### Crystals of four elements and their calculated band gap, effective electron mass and effective hole mass

Table 1 gives calculated values of band gap, effective electron mass and effective hole mass for 13 crystals of four elements. The calculations used PBEsol and were run in GPAW. The mean atomic mass is not a calculated result. It follows directly from the chemical formula.

<table>
<tr><th>crystal</th><th>structure</th><th>mean atomic mass (u)</th><th>band gap (eV)</th><th>electron mass (mₑ)</th><th>hole mass (mₑ)</th></tr>
<tr><td>Zn2CdHgTe4</td><td>I-4</td><td>119.27</td><td>0.52</td><td>0.044</td><td>0.1</td></tr>
<tr><td>Ga4SiGeSe2</td><td>I-4</td><td>67.19</td><td>0.63</td><td>0.044</td><td>0.1</td></tr>
<tr><td>Mg3Hg3Se5S</td><td>P31m</td><td>91.80</td><td>0.42</td><td>0.060</td><td>0.2</td></tr>
<tr><td>Zn6Te4SeS</td><td>C2</td><td>84.48</td><td>1.04</td><td>0.096</td><td>0.2</td></tr>
<tr><td>BeCd2TeSe2</td><td>P3m1</td><td>86.56</td><td>0.95</td><td>0.100</td><td>0.2</td></tr>
<tr><td>SiGe2SnO8</td><td>Cmmm</td><td>35.00</td><td>1.76</td><td>0.251</td><td>1.4</td></tr>
<tr><td>Be2SiGeAs4</td><td>I-4</td><td>52.30</td><td>0.51</td><td>0.296</td><td>0.2</td></tr>
<tr><td>ScAl3Cd2O8</td><td>R-3m</td><td>34.19</td><td>2.43</td><td>0.315</td><td>1.1</td></tr>
<tr><td>Li2Cu2AgCl5</td><td>C2/m</td><td>42.61</td><td>1.06</td><td>0.348</td><td>2.5</td></tr>
<tr><td>Sr3Hf2SnO9</td><td>P4/mmm</td><td>58.84</td><td>3.07</td><td>0.421</td><td>1.3</td></tr>
<tr><td>Ba4SiGe3O12</td><td>P1</td><td>49.36</td><td>3.71</td><td>0.435</td><td>3.6</td></tr>
<tr><td>SiAsPO7</td><td>P2_1</td><td>24.60</td><td>3.20</td><td>0.573</td><td>2.4</td></tr>
<tr><td>LaAl2FeO6</td><td>I-42m</td><td>34.47</td><td>0.56</td><td>1.972</td><td>0.9</td></tr>
</table>

Where the effective electron mass is larger, the effective hole mass is usually larger as well. The trend does not hold for LaAl2FeO6 relative to Li2Cu2AgCl5. The effective electron mass is larger for LaAl2FeO6 (1.972 mₑ) than for Li2Cu2AgCl5 (0.348 mₑ). The effective hole mass of LaAl2FeO6 (0.9 mₑ) is nonetheless smaller than that of Li2Cu2AgCl5 (2.5 mₑ). The comparison of ScAl3Cd2O8 with SiGe2SnO8 gives a further counterexample. Although ScAl3Cd2O8 has a larger effective electron mass than SiGe2SnO8 (0.315 mₑ against 0.251 mₑ), its effective hole mass is smaller (1.1 mₑ against 1.4 mₑ). Measured band gaps are usually larger than those obtained with PBEsol.